What follows are the calculated maximum atomic spin moments of 8 crystals with the spinel structure. The method was PBEsol, and the program was GPAW 26.7.0. Before these calculations, the structures had already been relaxed with PBE. The mean atomic mass is not a computed result. It follows directly from each formula.

| crystal | max. spin moment of an atom (μB) | mean atomic mass (u) |
|---|---|---|
| Cr2CoO4 | 2.671 | 32 |
| Fe2CoO4 | 2.175 | 34 |
| ZnCr2S4 | 2.719 | 43 |
| Mn2ZnS4 | 2.030 | 43 |
| Mn2CdS4 | 3.622 | 50 |
| Mn2ZnSe4 | 3.658 | 70 |
| Cr2CdSe4 | 2.818 | 76 |
| Mn2ZnTe4 | 3.732 | 98 |

As a rule, the mean atomic mass is higher where the maximum atomic spin moment is larger. Compare Cr2CoO4 with Mn2ZnS4. The maximum atomic spin moment is 2.671 μB for Cr2CoO4 and 2.030 μB for Mn2ZnS4. The mean atomic mass is 32 u for Cr2CoO4 and 43 u for Mn2ZnS4. So Cr2CoO4 has the larger maximum atomic spin moment but the lower mean atomic mass. The series Mn2ZnS4 2.030 μB, Mn2ZnSe4 3.658 μB, Mn2ZnTe4 3.732 μB swaps one element for the next one down its group. Each swap raises the maximum atomic spin moment.